For 11 crystals of space group P31m, the density, volume per atom and band gap were computed with PBE in the unnamed code, and the results appear in the table. The average atomic mass came from the formula alone, not from the calculations.

| crystal | mean atomic mass (u) | density (g/cm³) | volume per atom (Å³) | band gap (eV) |
|---|---|---|---|---|
| AlGa5As6 | 68.76 | 4.826 | 23.7 | 0.39 |
| GeSn2N2 | 67.61 | 5.403 | 20.8 | 0.00 |
| Zn5BeSe6 | 67.48 | 5.001 | 22.4 | 1.55 |
| Zn2BeSe3 | 62.78 | 4.885 | 21.3 | 1.86 |
| Al5InAs6 | 58.27 | 3.972 | 24.4 | 1.35 |
| Al5GaAs6 | 54.51 | 3.847 | 23.5 | 1.35 |
| Al3BiO3 | 48.27 | 3.529 | 22.7 | 0.75 |
| MgZn5S6 | 45.30 | 3.640 | 20.7 | 2.25 |
| Mg2ZnS3 | 35.03 | 2.628 | 22.1 | 2.81 |
| Mg5ZnS6 | 31.61 | 2.321 | 22.6 | 3.14 |
| Al2GaN3 | 27.62 | 4.165 | 11.0 | 3.20 |

Among these crystals, GeSn2N2 had the highest density, at 5.403 g/cm³, and Mg5ZnS6 the lowest, at 2.321 g/cm³. The mean atomic mass and the density tended to go up together in this table. A counterexample came from Al3BiO3 and Al2GaN3: with 48.27 u the mean atomic mass of Al3BiO3 was higher than the 27.62 u of Al2GaN3, but its density of 3.529 g/cm³ was lower than 4.165 g/cm³. Al3BiO3 was less dense than Al2GaN3 even though its atoms were heavier. The reason was space: each atom took up 22.7 Å³, against 11.0 Å³ in Al2GaN3. Since density is the mean atomic mass divided by the volume per atom, the extra room more than offset the extra mass. The comparison of AlGa5As6 with Zn5BeSe6 turned up a further case. The mean atomic mass of AlGa5As6 was higher (68.76 u versus 67.48 u), and yet the density of AlGa5As6 was lower (4.826 g/cm³ versus 5.001 g/cm³). What made AlGa5As6 less dense than Zn5BeSe6 was the space its atoms took up, 23.7 Å³ each compared with 22.4 Å³. Density is the mean atomic mass divided by the volume per atom, and the larger volume of AlGa5As6 outweighed the greater mass of its atoms. For the 3 crystals that contain sulfur, the average density was 2.863 g/cm³. The remaining crystals averaged 4.454 g/cm³.